**Results for films that contain gallium: band gap, density of states near the Fermi level and mean nearest-neighbour distance**

Calculated values of band gap, density of states near the Fermi level and mean nearest-neighbour distance follow for 9 films that contain gallium. Method: PBE. Program: unnamed code.

| crystal | crystal structure | film | band gap (eV) | DOS within 0.2 eV of the Fermi level (states/eV per atom) | mean nearest-neighbour distance (Å) |
|---|---|---|---|---|---|
| GaCoCuAs(010) | Pmn2_1 | 11.5 Å | 0.00 | 0.62 | 2.3955 |
| Li4GaNi5(110) | P4/m | 17.5 Å | 0.00 | 0.63 | 2.4510 |
| Al2GaNi3(11-20) | – | 8 Å, Ga at the surface | 0.00 | 0.61 | 2.4587 |
| LaGa2Ni(100) | Cmmm | 4.3 Å | 0.00 | 1.10 | 2.5275 |
| Y5Mn5Al3Ga2(100) | – | 10 Å, Ga at the surface | 0.00 | 1.00 | 2.6376 |
| GaIn5Pt3(100) | I-4m2 | 6.8 Å | 0.00 | 0.49 | 2.7114 |
| Ti2AlGa(110) | – | 8 Å, Ga at the surface | 0.00 | 0.97 | 2.7833 |
| CaGa2(11-20) | P6_3/mmc | 9.0 Å | 0.00 | 0.68 | 2.7907 |
| GaBi(100) | P4/nmm | 11.7 Å | 0.00 | 0.46 | 2.8957 |

There is no clear trend between the density of states near the Fermi level and the mean nearest-neighbour distance here. GaBi(100) has the largest mean nearest-neighbour distance in the table, at 2.8957 Å. GaCoCuAs(010) has the smallest, at 2.3955 Å.